### Substitution energy and change in volume per atom in point defects in crystals that contain copper

Using VASP 6.6.1 and r2SCAN, I worked out the substitution energy and change in volume per atom of 15 point defects in crystals that contain copper. The results are gathered in the table.

| crystal | crystal structure | defect | substitution energy (eV) | change in volume (%) |
|---|---|---|---|---|
| Al5Cu | P-3m1 | Mn-doped, cell of 24 atoms | −0.18 | 0.42 |
| Cu | fcc | Zn-doped, cell of 27 atoms | −0.18 | 0.64 |
| Cu3SbSe4 | I-42m | Mo-doped, cell of 32 atoms | −0.17 | −1.42 |
| NaCu2 | cubic Laves | Li-doped, cell of 24 atoms | 0.06 | 1.72 |
| CuPd | CsCl type | Ag-doped, cell of 32 atoms | 0.12 | 1.46 |
| InCuTeS | R3m | Ni-doped, cell of 28 atoms | 0.19 | −0.71 |
| Cu2ZnSnSe4 | I-4 | Ge-doped, cell of 32 atoms | 0.34 | −1.43 |
| Al2Cu | CdI2 type | Ag-doped, cell of 27 atoms | 0.39 | 1.57 |
| YCuO2 | R-3m | La-doped, cell of 28 atoms | 0.55 | 2.42 |
| CuI | zinc blende | Te-doped, cell of 32 atoms | 0.61 | −0.11 |
| CaCuP | P6_3/mmc | Zn-doped, cell of 24 atoms | 0.67 | 1.10 |
| Al3CuAs2Se2 | P-4m2 | Sb-doped, cell of 32 atoms | 1.12 | 1.71 |
| CdCu2SnSe4 | I-42m | Sb-doped, cell of 32 atoms | 1.20 | 0.70 |
| Al7CuRu8 | I4/mmm | Zn-doped, cell of 32 atoms | 1.80 | 0.08 |
| AlCuPt2 | P4/mmm | Ge-doped, cell of 32 atoms | 1.82 | 0.40 |

The 5 crystals that contain aluminium have a mean substitution energy of 0.99 eV, the others one of 0.34 eV. In this table I find no clear connection between the substitution energy and the change in volume per atom. Each defect is neutral, and its energy is given for atoms exchanged with the pure elements.